Distance to the site's neighbours and change in volume per atom computed for gallium-doped crystals that contain sulfur

For 9 gallium-doped crystals that contain sulfur, distance to the site's neighbours and change in volume per atom were calculated with PBE using the unnamed plane-wave code. The results are given below.

| crystal | crystal structure | defect | mean distance to neighbours (Å) | change in volume (%) |
|---|---|---|---|---|
| SnPbTeS | R3m | Ga-doped, cell of 28 atoms | 2.9191 | -3.6 |
| SnPbSeS | R3m | Ga-doped, cell of 28 atoms | 3.0108 | -2.7 |
| In2Ni3S2 | R-3m | Ga-doped, cell of 28 atoms | 2.6444 | -1.3 |
| HgS | P6_3mc | Ga-doped, cell of 36 atoms | 2.3573 | -0.6 |
| Cd3Hg3Te2SeS3 | P31m | Ga-doped, cell of 36 atoms | 2.5363 | -0.5 |
| Zn4Cd2Te3S3 | Cm | Ga-doped, cell of 36 atoms | 2.5707 | -0.3 |
| MnS | I-4m2 | Ga-doped, cell of 32 atoms | 2.3701 | 0.1 |
| ZnCdSeS | P3m1 | Ga-doped, cell of 36 atoms | 2.5620 | 1.2 |
| MgZn3Hg2S6 | Cm | Ga-doped, cell of 24 atoms | 2.3524 | 1.8 |

Crystals with a larger distance to the site's neighbours mostly have a smaller change in volume per atom. Compare Ga-doped ZnCdSeS (distance to the site's neighbours 2.5620 Å, change in volume per atom 1.2 %) with Ga-doped HgS (distance to the site's neighbours 2.3573 Å, change in volume per atom -0.6 %). Here the crystal with the larger distance to the site's neighbours has the larger change in volume per atom.